Calculated distance to the site's neighbours and change in volume per atom of point defects in crystals that contain mercury

For 6 point defects in crystals that contain mercury, we calculated the distance to the site's neighbours and change in volume per atom with rev-vdW-DF2 in VASP, and the results are collected in the table below.

| crystal | crystal structure | defect | mean distance to neighbours (Å) | change in volume (%) |
|---|---|---|---|---|
| HgS | P3_221 | Te-doped, cell of 24 atoms | 2.6762 | 3.0 |
| CdHgPCl | Pmm2 | 12.5% Te | 2.8273 | 2.6 |
| HgPbS2 | R3m | 25% As | 2.7054 | 0.5 |
| HgSe | P3_221 | S-doped, cell of 24 atoms | 2.4535 | −0.7 |
| ZnCdHgS3 | C2 | Li-doped, cell of 24 atoms | 2.4972 | −0.7 |
| Tl2HgC2 | P-3m1 | 25% Au | 2.1924 | −0.8 |

Among the crystals listed, the largest distance to the site's neighbours is found for CdHgPCl with 12.5% Te, at 2.8273 Å, while Tl2HgC2 with 25% Au has the smallest, at 2.1924 Å. A larger distance to the site's neighbours is, for most entries, accompanied by a larger change in volume per atom. For CdHgPCl with 12.5% Te and Te-doped HgS, the trend does not hold: the distance to the site's neighbours is 2.8273 Å for CdHgPCl with 12.5% Te and 2.6762 Å for Te-doped HgS, whereas the change in volume per atom is 2.6 % and 3.0 %, respectively, so the change in volume per atom of CdHgPCl with 12.5% Te is smaller.